For 7 crystals that contain strontium we compute the effective electron mass and band gap with r2SCAN, using VASP 6.6.1, and collect the results in the table below. A relaxation with PBE precedes these calculations and fixes the crystal structures.

```
crystal,electron mass (mₑ),band gap (eV)
Sr2CaZr2O7 (I4mm),0.6,3.7
BaSrO2 (P4/mmm),0.5,2.6
Ba3SrO4 (Pm-3m),0.5,2.5
Sr2TeO (R-3m),0.4,1.4
SrLi3AlTe4 (P-43m),0.3,1.9
Sr3HfSn2O9 (P4/mmm),0.3,2.3
Sr2TiPbO6 (P4/mmm),0.2,0.6
```

Sr2CaZr2O7 shows the largest effective electron mass in the table (0.6 mₑ), while Sr2TiPbO6 shows the smallest (0.2 mₑ). Crystals with a larger effective electron mass mostly have a larger band gap as well. Compare Sr2TeO with Sr3HfSn2O9. The effective electron mass of Sr2TeO is larger (0.4 mₑ against 0.3 mₑ), while its band gap is smaller (1.4 eV against 2.3 eV).